The density and mean nearest-neighbour distance shown below for 10 crystals that contain iodine were calculated with PET-MAD-S 1.6, with every run done in UPET 0.3.1.

| crystal | structure | density (g/cm³) | mean nearest-neighbour distance (Å) |
|---|---|---|---|
| BaI2 | fluorite | 4.549 | 3.593 |
| Cs2BaSnI6 | P4/m | 4.120 | 3.359 |
| Cs2NaBiI6 | Fm-3m | 4.466 | 3.328 |
| Cs4Sn3PbI12 | I4/m | 4.538 | 3.306 |
| CsPbIBr2 | Pmn2_1 | 5.048 | 3.183 |
| Cs2NaInI6 | P4/mmm | 4.330 | 3.154 |
| Cs2LiAsI6 | P4/mmm | 4.560 | 3.098 |
| In4Sb3I3 | P2/m | 5.750 | 2.914 |
| NaAsIN | R3m | 5.019 | 2.535 |
| Zn2As3I | C2/c | 5.643 | 2.504 |

At the two ends of the density range stand In4Sb3I3, at the top with 5.750 g/cm³, and Cs2BaSnI6, at the bottom with 4.120 g/cm³. There is a general trend for the density to fall as the mean nearest-neighbour distance rises, although it does not hold for every crystal.

The rule does not hold for every pair. Although BaI2 has the larger mean nearest-neighbour distance (3.593 Å, compared with 3.154 Å for Cs2NaInI6), its density of 4.549 g/cm³ is higher than the 4.330 g/cm³ of Cs2NaInI6. The tendency fails for CsPbIBr2 and Cs2LiAsI6 as well. Although CsPbIBr2 is the one with the larger mean nearest-neighbour distance, at 3.183 Å versus 3.098 Å, its density of 5.048 g/cm³ is higher than the 4.560 g/cm³ of Cs2LiAsI6.